### Crystals of space group I-42m compared by lattice parameter a and density

With PBEsol in the unnamed code, we calculate the lattice parameter a and density of 6 crystals of space group I-42m and list them below. The formula fixes the mean atomic mass, so no calculation enters it.

| crystal | mean atomic mass (u) | a (Å) | density (g/cm³) |
|---|---|---|---|
| Zr3SnO8 | 43.4 | 5.08 | 6.4 |
| ZrSn3O8 | 47.9 | 5.05 | 7.0 |
| Cu2ZnSnS4 | 54.9 | 5.37 | 4.7 |
| HfSn3O8 | 55.2 | 5.04 | 8.1 |
| Hf3SnO8 | 65.2 | 5.06 | 9.7 |
| ZnAg2SnS4 | 66.0 | 5.47 | 4.9 |

On the whole, the crystals with the higher density have the smaller lattice parameter a. Hf3SnO8 and ZrSn3O8 break the tendency. The density is higher for Hf3SnO8 (9.7 g/cm³, against 7.0 g/cm³), while the lattice parameter a is larger for Hf3SnO8 (5.06 Å, against 5.05 Å). Of all entries, ZnAg2SnS4 shows the largest lattice parameter a (5.47 Å), while HfSn3O8 shows the smallest lattice parameter a (5.04 Å).